## Substitution energy and maximum gap near the Fermi level of point defects in crystals that contain nitrogen

PBEsol calculations performed in ABINIT 10.8.3 provide the substitution energy and maximum gap near the Fermi level of the 10 point defects in crystals that contain nitrogen collected here.

| crystal | crystal structure | defect | substitution energy (eV) | max. gap near the Fermi level (eV) |
|---|---|---|---|---|
| BN | wurtzite | Si-doped, cell of 36 atoms | 11.11 | 3.00 |
| ScAl2GaN4 | P3m1 | Si-doped, cell of 32 atoms | 1.70 | 2.34 |
| GaN | wurtzite | C-doped, −0.75% biaxial strain in the (0001) plane, cell of 36 atoms | 3.76 | 1.80 |
| ScGaN2 | P3m1 | Sn-doped, cell of 36 atoms | 1.90 | 1.72 |
| NbNO | P2_1/c | F-doped, cell of 24 atoms | 0.04 | 1.57 |
| GaAl3N4 | Pm-3m | Se-doped, cell of 32 atoms | 7.08 | 1.39 |
| ZnSiN2 | R3m | B-doped, cell of 28 atoms | 1.41 | 1.13 |
| Sc2Al3GaN6 | Amm2 | C-doped, cell of 24 atoms | 4.15 | 1.07 |
| Sc2InN3 | Immm | C-doped, +2.4% biaxial strain in the (001) plane, cell of 30 atoms | 3.68 | 0.96 |
| Sc3Ga2N5 | C2/m | C-doped, cell of 30 atoms | 3.63 | 0.60 |

A comparison of the maximum gap near the Fermi level and substitution energy columns reveals no consistent trend. The highest substitution energy in the table belongs to Si-doped BN (11.11 eV), the lowest substitution energy to F-doped NbNO (0.04 eV). The defects are neutral, and their energies refer to atoms exchanged with the pure elements.